The table lists 13 point defects in crystals that contain molybdenum together with their defect formation energy and gap between filled and empty levels, calculated with r2SCAN+rVV10 in VASP 6.6.1.

| crystal | crystal structure | defect | defect formation energy (eV) | gap between filled and empty levels (eV) |
|---|---|---|---|---|
| Mo4Te4Se3S | Pm | Se vacancy (site 3 of 3), cell of 23 atoms | 3.42 | 0.00 |
| WMoSe2S2 | P3m1 | W vacancy (next to 6 S), cell of 35 atoms | 5.71 | 0.07 |
| Mo4Se7S | P3m1 | H interstitial, cell of 37 atoms | 1.23 | 0.00 |
| MoTeSe | Cm | Mo vacancy (next to 1 Se and 5 Te), cell of 23 atoms | 3.34 | 0.00 |
| WMo3Te6Se2 | P3m1 | Mo vacancy (site 1 of 3), cell of 35 atoms | 3.90 | 0.00 |
| WMo2Te4Se2 | P-6m2 | Mo-on-W antisite, cell of 36 atoms | -0.49 | 0.59 |
| MoO3 | P2_1/m | Mo vacancy, cell of 31 atoms | 3.16 | 0.68 |
| WMo3Te5S3 | Cm | Mo vacancy (site 3 of 3), cell of 23 atoms | 4.77 | 0.25 |
| MoTe2 | R3m | Mo vacancy, cell of 35 atoms | 3.73 | 0.06 |
| Mo2TeSe3 | P3m1 | Mo-on-Se antisite (site 2 of 3), cell of 24 atoms | 5.06 | 0.00 |
| MoS2 | P6_3/mmc | Cu interstitial, cell of 25 atoms | 1.31 | 0.00 |
| Mo4Te5S3 | Cm | Te vacancy (site 2 of 5), cell of 23 atoms | 2.77 | 0.04 |
| W3MoTe4Se4 | Pm | W-on-Te antisite (site 4 of 4), cell of 24 atoms | 4.28 | 0.04 |

The highest defect formation energy in the table belongs to the W vacancy in WMoSe2S2, with 5.71 eV, and the lowest to the Mo-on-W antisite in WMo2Te4Se2, with -0.49 eV. Within this table, the gap between filled and empty levels and the defect formation energy show no clear relation.

The defects are neutral, and their energies refer to atoms exchanged with the pure elements.